What follows is a table of 7 crystals of space group P-6m2 with their lattice parameter a, formation energy and density of states near the Fermi level, each value calculated with OFR2 in VASP 6.6.1.

| crystal | a (Å) | formation energy (eV/atom) | DOS within 0.2 eV of the Fermi level (states/eV per atom) |
|---|---|---|---|
| NiRu5 | 2.683 | 0.05 | 0.96 |
| CuRu5 | 2.684 | 0.09 | 0.85 |
| PtRu5 | 2.708 | 0.01 | 0.92 |
| AlRu5 | 2.725 | -0.12 | 0.74 |
| Ti5C2N3 | 2.939 | -1.10 | 0.80 |
| Nb5C2N3 | 2.983 | -1.00 | 0.45 |
| Zr5C2N3 | 3.179 | -1.09 | 0.49 |

The formation energy and the lattice parameter a broadly run against each other here, so that a higher formation energy usually comes with a smaller lattice parameter a. Not every pair fits, though. CuRu5 has a formation energy of 0.09 eV/atom and NiRu5 one of 0.05 eV/atom, so CuRu5 is the one with the higher formation energy, and still its lattice parameter a of 2.684 Å is larger than the 2.683 Å of NiRu5.